Bulk modulus, Poisson's ratio, volume per atom and transverse speed of sound across a set of crystals of three elements

These 9 crystals of three elements are listed with their bulk modulus, Poisson's ratio, volume per atom and transverse speed of sound, which we calculated with PET-OMat-S in UPET 0.3.1.

| crystal | bulk modulus (GPa) | Poisson's ratio | volume per atom (Å³) | transverse speed of sound (km/s) |
|---|---|---|---|---|
| NbWMo2 (Cmmm) | 241.28 | 0.32 | 16.449 | 2.9 |
| TiNbN (P3m1) | 204.19 | 0.32 | 13.170 | 3.6 |
| AlCuIr (half-Heusler) | 159.35 | 0.49 | 15.330 | 0.6 |
| Zr2NbC (P6_3/mmc) | 137.25 | 0.41 | 17.388 | 1.9 |
| YIn3C3 (P6_3/mmc) | 105.67 | 0.23 | 16.642 | 3.2 |
| Al5CoAg2 (P-3m1) | 90.49 | 0.36 | 15.631 | 2.3 |
| Ga4InP5 (R3m) | 71.27 | 0.25 | 21.951 | 3.2 |
| Al4GaAs5 (R3m) | 65.36 | 0.25 | 23.596 | 3.2 |
| Zn3Te2Se (Imm2) | 46.55 | 0.29 | 27.498 | 2.0 |

The Poisson's ratio spans from YIn3C3, at 0.23, to AlCuIr, at 0.49. A higher Poisson's ratio usually comes with a lower transverse speed of sound here, with some exceptions. Take TiNbN and YIn3C3: the Poisson's ratio is higher for TiNbN (0.32 against 0.23), but the transverse speed of sound is higher (3.6 km/s against 3.2 km/s).